Listed here are the electron affinity, band gap and ionisation energy of 8 films with (0001) faces that contain silicon, as obtained from HSE06@PBE calculations run in GPAW 26.7.0. We took the crystal structures from an earlier relaxation with PBE.

```json
[
  {"crystal": "SiO2(0001)", "crystal structure": "P3_221", "film": "18.4 Å", "electron affinity (eV)": 4.259, "band gap (eV)": 5.53, "ionisation energy (eV)": 9.8},
  {"crystal": "Si15As2N18(0001)", "crystal structure": "–", "film": "7 Å, As at the surface", "electron affinity (eV)": 3.958, "band gap (eV)": 1.90, "ionisation energy (eV)": 5.9},
  {"crystal": "Si15P2N18(0001)", "crystal structure": "–", "film": "7 Å, P at the surface", "electron affinity (eV)": 3.932, "band gap (eV)": 2.76, "ionisation energy (eV)": 6.7},
  {"crystal": "Si2SO3(0001)", "crystal structure": "–", "film": "7 Å, S at the surface", "electron affinity (eV)": 3.929, "band gap (eV)": 4.04, "ionisation energy (eV)": 8.0},
  {"crystal": "Si2SeO3(0001)", "crystal structure": "–", "film": "7 Å, Se at the surface", "electron affinity (eV)": 3.695, "band gap (eV)": 3.45, "ionisation energy (eV)": 7.1},
  {"crystal": "Si(0001)", "crystal structure": "P6_3/mmc", "film": "9.5 Å, H-capped", "electron affinity (eV)": 3.463, "band gap (eV)": 1.49, "ionisation energy (eV)": 5.0},
  {"crystal": "Si15Sb2N18(0001)", "crystal structure": "–", "film": "7 Å, Sb at the surface", "electron affinity (eV)": 3.463, "band gap (eV)": 2.25, "ionisation energy (eV)": 5.7},
  {"crystal": "MgSiO3(0001)", "crystal structure": "R-3", "film": "13.7 Å", "electron affinity (eV)": 0.911, "band gap (eV)": 5.57, "ionisation energy (eV)": 6.5}
]
```

The highest ionisation energy in the table belongs to SiO2(0001), at 9.8 eV. The lowest belongs to Si(0001), at 5.0 eV. There is a tendency for the ionisation energy to be higher when the band gap is larger.

One exception is MgSiO3(0001). Its band gap is larger than that of Si2SO3(0001) (5.57 eV against 4.04 eV), and still its ionisation energy, at 6.5 eV, is lower than that of Si2SO3(0001), at 8.0 eV. If we separate the 4 crystals that contain oxygen from the rest, their mean ionisation energy is 7.8 eV, against 5.8 eV for the rest. SiO2(0001) and MgSiO3(0001) have nearly the same band gap (5.53 eV and 5.57 eV) but clearly different ionisation energy (9.8 eV and 6.5 eV).